Calculations with LAK, run in VASP, provide the Fermi velocity, mean nearest-neighbour distance and density of states near the Fermi level of the 10 crystals that contain niobium in the table below. Unlike the other columns, the mean atomic mass comes from the formula alone, not from the calculations.

```
crystal   structure  mean atomic mass (u)  mean Fermi velocity (×10⁵ m/s)  mean nearest-neighbour distance (Å)  DOS within 0.2 eV of the Fermi level (states/eV per atom)
TaNbC2       P4/mmm                 74.47                           9.079                                2.251                                                       0.32
NbMo      CsCl type                 94.43                           7.714                                2.830                                                       0.63
NbGe2        I4/mmm                 79.39                           7.427                                2.805                                                       0.30
NbMo3          Immm                 95.19                           7.164                                2.782                                                       0.47
TiNbC2         R-3m                 41.20                           6.430                                2.217                                                       0.31
TaNbRu2      I4/mmm                119.00                           4.200                                2.785                                                       1.01
NbCoIrRu       Pmmm                111.28                           3.966                                2.713                                                       0.80
NbCo2Pt     Heusler                101.46                           3.944                                2.667                                                       0.68
Nb2C      CdI2 type                 65.94                           3.746                                2.214                                                       0.28
NbSiC2        P-4m2                 36.25                           3.228                                1.980                                                       0.72
```

In most cases, a crystal with a higher mean atomic mass also shows a larger mean nearest-neighbour distance. The tendency does not hold for NbCoIrRu and NbMo. Although NbCoIrRu has a higher mean atomic mass (111.28 u against 94.43 u), its mean nearest-neighbour distance is smaller than that of NbMo (2.713 Å against 2.830 Å). The smallest mean nearest-neighbour distance belongs to NbSiC2 (1.980 Å), the largest mean nearest-neighbour distance to NbMo (2.830 Å).